**Calculated effective electron mass and effective hole mass of crystals that contain lead**

The table holds effective electron mass and effective hole mass for 17 crystals that contain lead. The values come from LAK calculations run in VASP. Structures had been relaxed with r2SCAN before these calculations. Caution: not every crystal here is known to be makeable, and some exist only on paper.

| crystal | electron mass (mₑ) | hole mass (mₑ) |
|---|---|---|
| Pb2CBr2O3 (P4/mbm) | 0.5 | 0.910 |
| PbZrO3 (Amm2) | 0.4 | 0.629 |
| ZrSnPb2Se6 (Cm) | 0.7 | 1.065 |
| SnPb2Se2S (I4mm) | 0.2 | 0.178 |
| Cu2GePbS4 (I-4) | 0.5 | 0.919 |
| SrHf2Si6PbO18 (P312) | 1.4 | 1.982 |
| ZrHfPb2O6 (Amm2) | 0.4 | 0.622 |
| ZrHfPb2O6 (P4mm) | 0.3 | 0.626 |
| CaMg4PbS6O24 (P-3) | 3.4 | 5.293 |
| PbSb2S3O3 (Cm) | 0.8 | 1.354 |
| Zr2Pb3O7 (I4/mmm) | 0.4 | 0.593 |
| MgSc2PbO6 (Imm2) | 0.5 | 1.264 |
| HfSi3PbO9 (P-6c2) | 1.5 | 1.172 |
| Cd3HgPb2Te4Se2 (Cm) | 0.3 | 0.565 |
| Cd2PbTe2Se (Cm) | 0.4 | 0.554 |
| SnPb4Se2S3 (I4/mmm) | 0.2 | 0.188 |
| HfPbO3 (Amm2) | 0.3 | 0.612 |

The largest effective hole mass in the table belongs to CaMg4PbS6O24 (5.293 mₑ), the smallest to SnPb2Se2S (0.178 mₑ). As a rule, a larger effective hole mass goes with a larger effective electron mass, though not in every case. ZrHfPb2O6 (P4mm) goes against this: its effective hole mass is larger than that of Cd2PbTe2Se (0.626 mₑ against 0.554 mₑ), yet its effective electron mass is smaller (0.3 mₑ against 0.4 mₑ).